**Computed effective hole masses for crystals of four elements**

Using FLEUR at the WC level, the effective hole masses were worked out for 19 crystals of four elements, as the table shows. The atomic positions and cells came from an earlier relaxation with PBE. The average atomic mass came from the formula alone, not from the calculations.

```
crystal	mean atomic mass (u)	hole mass (mₑ)
Li4Zn4AsP3 (P-43m)	38	0.182
AlGa2AsP2 (P3m1)	51	0.202
AlGaInP3 (P3m1)	51	0.225
Al2BAs2P (Imm2)	41	0.249
LaAgTeSe (P2_1/c)	113	0.263
ScAl2GaN4 (P4mm)	28	0.311
YBiTeO2 (I4mm)	91	0.371
YSc2InN4 (I-4m2)	44	0.396
ZnPbTeSe (R3m)	120	0.398
YSc2InN4 (P2/m)	44	0.405
Y6ScInN8 (P2/m)	50	0.430
Cs2AgAsCl6 (Fm-3m)	66	0.441
BaMg2AsP (P4mm)	58	0.521
Y2ScGaN4 (R-3m)	44	0.549
La2GaInO6 (R-3)	56	1.569
HfSiSn2O8 (P-1)	48	2.799
BaSr2AsP (P4mm)	84	2.855
RbMg2AgF6 (P4/mmm)	36	3.038
Cs2NaBiF6 (Fm-3m)	61	5.781
```

No crystal in the table exceeded the effective hole mass of Cs2NaBiF6, which came to 5.781 mₑ, and none fell below the 0.182 mₑ of Li4Zn4AsP3. The mean atomic masses did not follow the effective hole masses in any evident way. Similar effective hole masses did not mean similar mean atomic masses: ZnPbTeSe and YSc2InN4 (P2/m) had 0.398 mₑ and 0.405 mₑ, but 120 u and 44 u.